**Density of states near the Fermi level and mean nearest-neighbour distance across films that contain tin**

Below are 10 films that contain tin with their density of states near the Fermi level and mean nearest-neighbour distance, each calculated with LDA using VASP.

| crystal | crystal structure | film | DOS within 0.2 eV of the Fermi level (states/eV per atom) | mean nearest-neighbour distance (Å) |
|---|---|---|---|---|
| CuAuSn2(010) | Pnnm | 14.4 Å | 0.432 | 2.630 |
| LiMg2Sn(010) | Cm | 4.9 Å | 0.468 | 2.940 |
| Si2Sn(110) | I4_1/amd | 7.0 Å | 0.414 | 2.475 |
| MoSnO4(100) | Cmmm | 13.2 Å | 0.504 | 1.988 |
| Ag3Sn(100) | Pmmn | 4.7 Å | 0.495 | 2.873 |
| Mn5Ga3Sn2(110) | – | 9 Å, Sn at the surface | 0.618 | 2.542 |
| AgAuSn2(10-10) | P-3m1 | 14.9 Å | 0.415 | 2.750 |
| Cu3Sn(100) | Pmmn | 6.3 Å | 0.362 | 2.567 |
| MgSn(100) | – | 11 Å, Mg at the surface | 0.441 | 2.904 |
| AgAuSiSn(10-10) | – | 7 Å, Si at the surface | 0.362 | 2.596 |

No clear trend links density of states near the Fermi level and mean nearest-neighbour distance across these crystals. MoSnO4(100) (0.504 states/eV per atom) and Ag3Sn(100) (0.495 states/eV per atom) nearly match in density of states near the Fermi level. In mean nearest-neighbour distance they differ clearly, 1.988 Å against 2.873 Å.